### Crystals that contain tellurium compared by minimum direct gap, density, volume per atom and effective hole mass

For 9 crystals that contain tellurium, minimum direct gap, density, volume per atom and effective hole mass were calculated with TPSS in VASP and are tabulated below.

```
crystal               minimum direct gap (eV)  density (g/cm³)  volume per atom (Å³)  hole mass (mₑ)
Sb2As2Te5Se (Pm)                         0.38             6.05                 30.49            0.11
Cd3Te2Se (Imm2)                          0.67             5.49                 33.85            0.17
Bi2Sb2Te5Se (Pm)                         0.48             6.77                 33.82            0.26
Li2Te (antifluorite)                     3.31             3.38                 23.19            0.48
MgSn2TeO6 (Fm-3m)                        2.25             6.42                 12.55            0.54
KLiTe (P4/nmm)                           2.68             3.13                 30.71            0.67
CsLiTe (P4/nmm)                          2.63             4.09                 36.15            0.77
Mg3Te2Se (Imm2)                          2.38             3.56                 31.62            0.78
Al2TeS2 (I4_1md)                         2.98             3.15                 25.91            1.78
```

Extremes of density: Bi2Sb2Te5Se at 6.77 g/cm³ and KLiTe at 3.13 g/cm³. Crystals with a higher density mostly have a smaller minimum direct gap. An exception is Li2Te: its density is higher than that of KLiTe (3.38 g/cm³ against 3.13 g/cm³), yet its minimum direct gap is larger (3.31 eV against 2.68 eV).